Calculated band gaps of crystals that contain selenium

This section reports the band gaps of 10 crystals that contain selenium. The values were computed at the WC level using FLEUR MaX-R8.1. Before these calculations, all structures were relaxed with PBE. The mean atomic mass is determined by the formula and does not depend on the calculations.

| crystal | structure | mean atomic mass (u) | band gap (eV) |
|---|---|---|---|
| TaNbSe3 | P2_1/m | 102.15 | 0.0 |
| Pb3TeSe2 | C2/c | 151.19 | 0.4 |
| Pb12TeSeS10 | C2/m | 125.57 | 0.3 |
| Sn5Te4Se | C2/m | 118.29 | 0.0 |
| Ca2SeS | P-6m2 | 47.80 | 2.5 |
| ZnCdSeS | Pmm2 | 72.21 | 0.7 |
| GaSe | NiAs type | 74.35 | 0.0 |
| NaBiTeSe | R3m | 109.64 | 1.1 |
| Y4PSe3 | Pm-3m | 77.94 | 0.0 |
| GeSn2Se3 | P-3m1 | 91.16 | 0.0 |

The mean atomic mass does not follow the band gap in any evident way. The 3 crystals that contain sulfur have a mean band gap of 1.2 eV. For the others, the mean is 0.2 eV.